Calculations with RPBE in GPAW 26.7.0 give the maximum atomic spin moments for the 8 crystals that contain tin in the table below. The crystal structures used here had been relaxed beforehand with PBE. The mean atomic mass is not a result of the calculations. It follows directly from the formula of each crystal.

| crystal | structure | max. spin moment of an atom (μB) | mean atomic mass (u) |
|---|---|---|---|
| YRu3SiSn | P-6m2 | 0.2 | 90 |
| Co4SnP | P-6m2 | 0.7 | 64 |
| VCo2Sn | Heusler | 1.1 | 72 |
| Mn3SnC | Pm-3m | 1.2 | 59 |
| CoSnO2 | Pmmm | 2.1 | 52 |
| LaFe3Sn2 | P6/mmm | 2.4 | 91 |
| MnNi2Sn | Heusler | 3.5 | 73 |
| MnCu2SnSe2S2 | P-42_1m | 4.1 | 65 |

The maximum atomic spin moment ranges from 0.2 μB for YRu3SiSn up to 4.1 μB for MnCu2SnSe2S2. If we sort the crystals by maximum atomic spin moment, their mean atomic mass follows no clear pattern.